## Maximum atomic spin moment and gap between filled and empty levels for a set of point defects in crystals that contain molybdenum

Listed below are 9 point defects in crystals that contain molybdenum with their maximum atomic spin moment and gap between filled and empty levels. The values were calculated in VASP 6.6.1 at the r2SCAN level. Structural relaxation had been done beforehand with PBE.

| crystal | crystal structure | defect | max. spin moment of an atom (μB) | gap between filled and empty levels (eV) |
|---|---|---|---|---|
| MoTe2 | – | 12.5% As, sheet | 0.249 | 0.2 |
| Ca2WMoO8 | I-4 | Y-doped, cell of 24 atoms | 0.368 | 0.0 |
| CdMoSnO6 | P312 | H interstitial, cell of 28 atoms | 0.374 | 0.4 |
| W2MoSe3S3 | – | 16.7% I, sheet | 0.669 | 0.1 |
| MoBr2O2 | – | 25% Cl, sheet | 0.684 | 0.3 |
| Ba2CaMoO6 | I4/m | Mo vacancy, cell of 39 atoms | 0.827 | 0.1 |
| W3MoO12 | P4mm | W vacancy (site 3 of 3), cell of 31 atoms | 1.314 | 0.0 |
| WMoO6 | P4mm | W vacancy, cell of 31 atoms | 1.681 | 0.0 |
| KAlMo2O8 | P-3m1 | Mo interstitial, cell of 37 atoms | 2.083 | 0.5 |

No clear relation between the maximum atomic spin moment and the gap between filled and empty levels was seen in this table. For Y-doped Ca2WMoO8 the maximum atomic spin moment was 0.368 μB and the gap between filled and empty levels 0.0 eV. For the H interstitial in CdMoSnO6 the maximum atomic spin moment was almost the same, 0.374 μB, while the gap between filled and empty levels was clearly different, 0.4 eV. Averaged over the 4 crystals that contain tungsten, the gap between filled and empty levels was 0.0 eV. For the rest it was 0.3 eV.